### Table of density of states near the Fermi level and outward shift of the neighbours for selenium vacancies

The table below lists the density of states near the Fermi level and outward shift of the neighbours of 16 selenium vacancies, calculated with r2SCAN+D3(BJ) in VASP 6.6.1.

| crystal | crystal structure | defect | DOS within 0.4 eV of the Fermi level (states/eV per atom) | mean outward shift of neighbours (Å) |
|---|---|---|---|---|
| NbW3Se8 | Pmm2 | Se vacancy (site 2 of 4), cell of 23 atoms | 0.18 | -0.19 |
| PtSeS | P-3m1 | Se vacancy, cell of 23 atoms | 0.23 | 0.00 |
| NbBSe | R-3m | Se vacancy, cell of 23 atoms | 0.24 | 0.05 |
| ZrPtTeSe3 | P3m1 | Se vacancy (site 2 of 3), cell of 23 atoms | 0.25 | 0.11 |
| HfSnTe2Se2 | Pm | Se vacancy (next to 1 Hf and 2 Sn), cell of 23 atoms | 0.27 | 0.00 |
| Hf4TeSe7 | P3m1 | Se vacancy (site 7 of 7), cell of 35 atoms | 0.31 | 0.34 |
| Pt5Te2Se8 | P-3m1 | Se vacancy (site 4 of 4), cell of 44 atoms | 0.31 | 0.00 |
| Hf2TiSe6 | C2/m | Se vacancy (next to 1 Hf and 2 Ti), cell of 26 atoms | 0.37 | 0.36 |
| Mo2Te3Se | P2_1/m | Se vacancy, cell of 23 atoms | 0.37 | -0.03 |
| HfTeSe | P3m1 | Se vacancy, cell of 26 atoms | 0.39 | 0.36 |
| TiMoSe2S2 | P3m1 | Se vacancy (next to 3 Mo), cell of 23 atoms | 0.39 | -0.03 |
| TaWSe3S | P3m1 | Se vacancy (site 2 of 3), cell of 23 atoms | 0.40 | -0.05 |
| HfTiSe4 | P-3m1 | Se vacancy (next to 3 Ti), cell of 23 atoms | 0.42 | 0.30 |
| NiTeSe | P3m1 | Se vacancy, cell of 26 atoms | 0.49 | 0.18 |
| NbSe2 | P6_3/mmc | Se vacancy, cell of 23 atoms | 0.51 | 0.21 |
| Ta2Se | P4/nmm | Se vacancy, cell of 23 atoms | 0.52 | -0.04 |

No consistent tendency linking outward shift of the neighbours to density of states near the Fermi level can be made out from these data. The highest density of states near the Fermi level in the table is found for the Se vacancy in Ta2Se (0.52 states/eV per atom), and the lowest density of states near the Fermi level for the Se vacancy in NbW3Se8 (0.18 states/eV per atom).